Below are the density and volume per atom of 13 crystals of space group R3m. They were calculated with SevenNet-0. The program was SevenNet 0.13.0. Mean atomic mass comes directly from the formula. The calculations do not produce it.

| crystal | density (g/cm³) | volume per atom (Å³) | mean atomic mass (u) |
|---|---|---|---|
| In2Ag | 7.9 | 23.59 | 113 |
| ZnPbTeSe | 5.8 | 34.07 | 120 |
| Co2PtRuSi8 | 6.2 | 14.19 | 53 |
| RuBiO3 | 8.6 | 13.79 | 72 |
| Cs2Ba3Sr3 | 3.0 | 64.03 | 118 |
| AlInAs2 | 4.6 | 26.54 | 73 |
| SiGe3 | 4.5 | 22.64 | 61 |
| LaYO2F2 | 5.5 | 14.85 | 50 |
| In2Au | 9.8 | 24.03 | 142 |
| Ga3BiO7 | 6.2 | 12.96 | 48 |
| Si7Sn | 3.0 | 21.80 | 39 |
| In2Cu | 7.6 | 21.23 | 98 |
| Si3C | 2.8 | 14.47 | 24 |

Among these crystals, the volume per atom is largest for Cs2Ba3Sr3 (64.03 Å³). It is smallest for Ga3BiO7 (12.96 Å³). In most cases, the crystal with the higher mean atomic mass also has the larger volume per atom.

Compare RuBiO3 with Si7Sn. The mean atomic mass is higher for RuBiO3 (72 u against 39 u). The volume per atom is smaller for RuBiO3 (13.79 Å³ against 21.80 Å³). This runs against the tendency. Going down the group in In2Cu 21.23 Å³, In2Ag 23.59 Å³, In2Au 24.03 Å³, the volume per atom increases step by step.